### Minimum optical phonon frequency, density and mean nearest-neighbour distance for crystals that contain phosphorus

I computed minimum optical phonon frequency, density and mean nearest-neighbour distance for 9 crystals that contain phosphorus with r2SCAN+D3(BJ), using GPAW 26.7.0. The results are in the table. The mean atomic mass column comes straight from the formula.

```
crystal  structure  min. optical phonon at Γ (cm⁻¹)  density (g/cm³)  mean atomic mass (u)  mean nearest-neighbour distance (Å)
GaTlAsP       Pmm2                            51.10             6.39                    95                                 2.47
NaHgP       P6_3mc                            22.04             5.68                    85                                 2.63
GePBr       P6_3mc                           -74.36             4.36                    61                                 2.52
PI3           P6_3                            29.86             4.22                   103                                 2.48
GaP       wurtzite                            79.10             4.12                    50                                 2.36
LiPSe2        C2/m                            53.92             3.90                    49                                 2.38
GaBP2        P-4m2                           175.41             3.78                    36                                 2.11
BPS4          I222                            77.76             2.18                    28                                 1.95
AlPS4         I222                            68.84             2.13                    31                                 2.09
```

A higher minimum optical phonon frequency tends to go with a smaller mean nearest-neighbour distance, though not in every case. Compare GaP and AlPS4. The minimum optical phonon frequency of GaP is higher (79.10 cm⁻¹ against 68.84 cm⁻¹), but its mean nearest-neighbour distance, 2.36 Å, is larger than that of AlPS4, 2.09 Å. The minimum optical phonon frequency ranges from -74.36 cm⁻¹ for GePBr to 175.41 cm⁻¹ for GaBP2. 3 crystals contain gallium. Their minimum optical phonon frequency averages 101.87 cm⁻¹, against 29.68 cm⁻¹ for the remaining ones. I report imaginary phonon frequencies as negative numbers here. Any such entry shows that the structure is not stable as given.